## Calculated minimum optical phonon frequency, minimum direct gap, c-axis lattice thermal conductivity at 300 K and maximum zone-centre phonon frequency without LO shift of crystals that contain magnesium

The table lists the minimum optical phonon frequency, minimum direct gap, c-axis lattice thermal conductivity at 300 K and maximum zone-centre phonon frequency without LO shift of 10 crystals that contain magnesium, calculated with r2SCAN in the unnamed plane-wave code.

```
crystal     structure  min. optical phonon at Γ (cm⁻¹)  minimum direct gap (eV)  c-axis lattice thermal conductivity at 300 K (W/(m K))  max. phonon at Γ, no LO shift (cm⁻¹)
MgSe         P4_2/mnm                             27.2                     3.29                                                    12.3                                 316.5
MgCdTe2         I-42d                             43.0                     2.10                                                     5.6                                 257.2
Mg4Te3Se        P-4m2                             47.7                     2.80                                                     9.9                                 296.2
MgCu2GeTe4      I-42m                             49.8                     0.39                                                     5.8                                 262.5
MgZn3SeS3        P3m1                             52.7                     2.24                                                    10.3                                 381.8
MgZn3S4          P3m1                             53.6                     2.86                                                    14.0                                 394.4
MgZnS2          I-42d                            102.7                     3.39                                                    14.5                                 356.2
Mg3ZnGe2O8       R-3m                            146.4                     3.18                                                    18.4                                 768.0
Mg3ZnSn2O8       R-3m                            147.4                     1.93                                                    18.2                                 720.6
MgSiO3            R3c                            283.0                     6.52                                                    20.0                                 858.7
```

As a rule, where the c-axis lattice thermal conductivity at 300 K is higher, the maximum zone-centre phonon frequency without LO shift is higher too. One exception is MgSe. Its c-axis lattice thermal conductivity at 300 K is higher than that of MgZn3SeS3, 12.3 W/(m K) against 10.3 W/(m K), but its maximum zone-centre phonon frequency without LO shift is lower, 316.5 cm⁻¹ against 381.8 cm⁻¹. Averaged over the 3 crystals that contain oxygen, the c-axis lattice thermal conductivity at 300 K is 18.9 W/(m K), against 10.3 W/(m K) for the others. Of all entries, MgSiO3 has the highest c-axis lattice thermal conductivity at 300 K (20.0 W/(m K)) and MgCdTe2 the lowest (5.6 W/(m K)).